Ionisation energy and electron affinity for films with (010) faces that contain tellurium

For 10 films with (010) faces that contain tellurium, I calculated the ionisation energy and electron affinity with PBE, using CP2K. The values are collected below. These values refer to structures relaxed beforehand with PBEsol.

| crystal | crystal structure | film | ionisation energy (eV) | electron affinity (eV) |
|---|---|---|---|---|
| Ge2Sb2Te5(010) | Cm | 12.0 Å | 4.55 | 4.14 |
| Pb2Bi2Te5(010) | Cm | 6.3 Å | 4.19 | 3.21 |
| Bi2Sb2Te5Se(010) | Cm | 4.3 Å | 4.71 | 3.53 |
| Ge2BiSbTe5(010) | Cm | 6.1 Å | 4.54 | 3.80 |
| Sc2GeTe2Se2(010) | Imm2 | 8.5 Å | 4.71 | 4.15 |
| Sn2Sb2Te4Se(010) | Cm | 12.2 Å | 4.39 | 4.07 |
| GeSnTeSe(010) | Cm | 6.3 Å | 4.57 | 4.06 |
| Pt2TeSe2S(010) | Cm | 3.8 Å | 4.64 | 4.06 |
| LiTa2AgTe6(010) | C2/m | 7.3 Å | 4.52 | 4.43 |
| RuTe2(010) | Pnnm | 6.4 Å | 4.70 | 4.57 |

Within this table, knowing the ionisation energy of a crystal tells one little about its electron affinity. The 3 crystals that contain bismuth have a mean electron affinity of 3.51 eV, against 4.21 eV for the others.